**Calculated minimum optical phonon frequency, maximum zone-centre phonon frequency without LO shift and band gap for crystals of space group Pmmm**

The table below lists 6 crystals of space group Pmmm. For each crystal it gives the minimum optical phonon frequency, maximum zone-centre phonon frequency without LO shift and band gap. All values were calculated with PBE in GPAW.

```
crystal   min. optical phonon at Γ (cm⁻¹)  max. phonon at Γ, no LO shift (cm⁻¹)  band gap (eV)
TaW2Mo                              138.9                                246.80          0.000
TaNbW2                              138.6                                246.94          0.000
TiTaW2                              122.3                                276.75          0.000
CsKPdBr4                             43.0                                238.50          1.257
Sr3HfF10                             32.0                                513.95          5.075
KLiPdBr4                           -152.3                                251.73          0.874
```

A pattern appears when we sort by minimum optical phonon frequency. As the minimum optical phonon frequency becomes higher, the band gap mostly becomes smaller. Some crystals may break the pattern. Here is one exception. The minimum optical phonon frequency of CsKPdBr4 is 43.0 cm⁻¹, and that of KLiPdBr4 is -152.3 cm⁻¹. So CsKPdBr4 has the higher minimum optical phonon frequency. But the band gap of CsKPdBr4 is larger: 1.257 eV, compared with 0.874 eV for KLiPdBr4. Some crystals contain tantalum. There are 3 of them. On average, their band gap is 0.000 eV. For the others, the average is 2.402 eV.

Keep in mind that PBE tends to give band gaps that are too small. Measured band gaps are usually larger. The table lists the phonon frequencies. By convention, an imaginary frequency is written as a negative number. Whenever one appears, the structure cannot be stable in this form.